Band gaps of crystals of space group Fm-3m that contain zinc

I calculated the band gaps of 9 crystals of space group Fm-3m that contain zinc with PBE in FLEUR MaX-R8.1, and the results are in the table below. Before these calculations, the structures had been relaxed with PBEsol. The mean atomic mass is given by the formula alone, so it is not a calculated result.

| crystal | mean atomic mass (u) | band gap (eV) |
|---|---|---|
| Ba2ZnWO6 | 62.0 | 3.051 |
| TiZn3 | 61.0 | 0.000 |
| Ba2ZnTeO6 | 56.4 | 0.821 |
| Ba2ZnMoO6 | 53.2 | 2.277 |
| MgZnTl2H6 | 50.4 | 0.899 |
| La2TiZnO6 | 48.7 | 2.443 |
| MgZn7O8 | 38.1 | 1.156 |
| K2MgZnF6 | 28.2 | 5.755 |
| Rb2MgZnH6 | 26.7 | 0.327 |

The band gap ranges from 0.000 eV for TiZn3 to 5.755 eV for K2MgZnF6. In this table, the band gap and the mean atomic mass are not related in any clear way.